**Ionisation energy and minimum direct gap of single layers**

The table lists ionisation energy and minimum direct gap for 16 single layers, calculated with LDA in Quantum ESPRESSO 7.5. Structural relaxation preceded these calculations and was done with PBEsol.

| crystal | ionisation energy (eV) | minimum direct gap (eV) |
|---|---|---|
| TiS3 | 5.579 | 0.2 |
| SnTe | 4.203 | 0.5 |
| SnSe | 4.403 | 0.6 |
| Sn2SeS | 4.567 | 1.0 |
| ZrS3 | 6.105 | 1.0 |
| PbPTe3 | 5.293 | 1.1 |
| W2MoTe6 | 5.016 | 1.2 |
| SnS | 4.654 | 1.3 |
| GeS | 4.756 | 1.3 |
| HfSeS | 5.914 | 1.5 |
| W2MoSe6 | 5.443 | 1.6 |
| PbPSe3 | 5.789 | 1.7 |
| WMoO4 | 6.856 | 1.8 |
| W2MoS6 | 6.016 | 1.8 |
| PbPS3 | 6.228 | 2.2 |
| ZnGeCl6 | 7.839 | 2.5 |

The ionisation energy is highest for ZnGeCl6, at 7.839 eV, and lowest for SnTe, at 4.203 eV. The minimum direct gap and the ionisation energy largely follow each other: a larger minimum direct gap usually comes with a higher ionisation energy. Against this tendency, SnS has a larger minimum direct gap than TiS3 (1.3 eV against 0.2 eV) and still a lower ionisation energy (4.654 eV against 5.579 eV).